Substitution energy, distance to the site's neighbours and change in volume per atom across nitrogen-doped crystals that contain boron

Here we have 6 nitrogen-doped crystals that contain boron, and for each one the substitution energy, distance to the site's neighbours and change in volume per atom were calculated with r2SCAN, using VASP.

\begin{tabular}{lrrrrr}
\hline
crystal & crystal structure & defect & substitution energy (eV) & mean distance to neighbours (Å) & change in volume (\%) \\
\hline
ScB2 & P6/mmm & N-doped, cell of 24 atoms & 0.7 & 1.832 & -1.88 \\
Hf4BC3 & Pm-3m & N-doped, cell of 32 atoms & -4.0 & 2.296 & -1.13 \\
SiB3 & Imma & N-doped, cell of 32 atoms & 3.3 & 1.864 & -1.07 \\
YSc3B8 & P6/mmm & N-doped, cell of 24 atoms & 0.7 & 1.786 & -1.93 \\
SrHfB2C2 & P-3m1 & N-doped, cell of 24 atoms & 1.0 & 1.749 & 0.01 \\
LiBO2 & P2\_1/c & N-doped, cell of 32 atoms & 5.2 & 1.387 & 1.79 \\
\hline
\end{tabular}

N-doped LiBO2 comes out with the largest change in volume per atom in the table, 1.79 %, while N-doped YSc3B8 has the smallest, -1.93 %. Looking across the table, a larger change in volume per atom tends to come with a higher substitution energy. An exception is N-doped Hf4BC3: its change in volume per atom is larger than that of N-doped YSc3B8 (-1.13 % against -1.93 %), yet its substitution energy is lower (-4.0 eV against 0.7 eV).

All the defects are neutral, with energies taken for atoms exchanged with the pure elements.